For 9 crystals that contain iodine, the table gives entropy at 298 K, Young's modulus, band gap and maximum zone-centre phonon frequency without LO shift. Everything in it was computed with PBEsol in VASP.

```
crystal            entropy at 298 K (J/(K·mol of atoms))  Young's modulus (GPa)  band gap (eV)  max. phonon at Γ, no LO shift (cm⁻¹)
Sr2IN (R-3m)                                          37                     70           1.84                                351.08
Ca2PI (R-3m)                                          36                     57           1.48                                254.62
Sr2PI (R-3m)                                          42                     49           1.44                                224.50
CuI (wurtzite)                                        45                     45           1.24                                153.10
BaIF (P4/nmm)                                         42                     44           3.77                                243.91
BaHI (P4/nmm)                                         35                     43           2.42                                800.09
LaI3 (P6_3/m)                                         49                     33           2.26                                121.59
CsI (CsCl type)                                       62                     20           3.82                                 58.31
LiI (zinc blende)                                     41                     13           4.32                                269.89
```

As a rule, a higher maximum zone-centre phonon frequency without LO shift goes along with a lower entropy at 298 K in this table, though it doesn't hold for every pair. One exception is Sr2IN compared with Ca2PI: the maximum zone-centre phonon frequency without LO shift of Sr2IN is higher (351.08 cm⁻¹ against 254.62 cm⁻¹), but its entropy at 298 K is higher, at 37 J/(K·mol of atoms) against 36 J/(K·mol of atoms). The maximum zone-centre phonon frequency without LO shift ranges from 58.31 cm⁻¹ for CsI up to 800.09 cm⁻¹ for BaHI.